Below are the substitution energy and density of states near the Fermi level of 18 tantalum-doped crystals. The calculations used r2SCAN as implemented in GPAW.

```
crystal,crystal structure,defect,substitution energy (eV),DOS within 0.4 eV of the Fermi level (states/eV per atom)
W2MoN3,P-6m2,"Ta-doped, cell of 24 atoms",-2.520,0.4
ZrVC2,R-3m,"Ta-doped, cell of 28 atoms",-0.801,0.4
HfV2,cubic Laves,"Ta-doped, cell of 24 atoms",-0.507,2.0
NbC,rock salt,"Ta-doped, cell of 32 atoms",-0.091,0.4
KSrNbPO6,F-43m,"Ta-doped, cell of 40 atoms",-0.043,0.4
Nb3B2,P4/mbm,"Ta-doped, cell of 30 atoms",-0.011,0.3
Nb3Al,Pm-3n,"Ta-doped, cell of 32 atoms",0.056,1.2
Ti,fcc,"Ta-doped, cell of 27 atoms",0.191,1.5
Hf4CN,Cmmm,"Ta-doped, cell of 24 atoms",0.256,0.4
V3B2,P4/mbm,"Ta-doped, cell of 30 atoms",0.293,0.4
TiNbAl5Cu,P4/mmm,"Ta-doped, cell of 32 atoms",0.342,0.6
HfTi3Si3Ge,Pm,"Ta-doped, cell of 32 atoms",0.662,0.4
TiSi2,Cmcm,"Ta-doped, cell of 30 atoms",0.728,0.3
ScCo3B2,P6/mmm,"Ta-doped, cell of 36 atoms",0.801,0.5
Zr6In2Co,P-62m,"Ta-doped, cell of 27 atoms",0.933,1.0
ZrB2,P6/mmm,"Ta-doped, cell of 24 atoms",1.051,0.1
ScAg,CsCl type,"Ta-doped, cell of 32 atoms",2.434,0.9
SrPt2,cubic Laves,"Ta-doped, cell of 24 atoms",3.561,0.6
```

Knowing the density of states near the Fermi level of a crystal in this table tells little about its substitution energy. The substitution energy ranges from -2.520 eV for Ta-doped W2MoN3 to 3.561 eV for Ta-doped SrPt2. Only neutral defects are considered. Their energies assume that atoms are exchanged with the pure elements.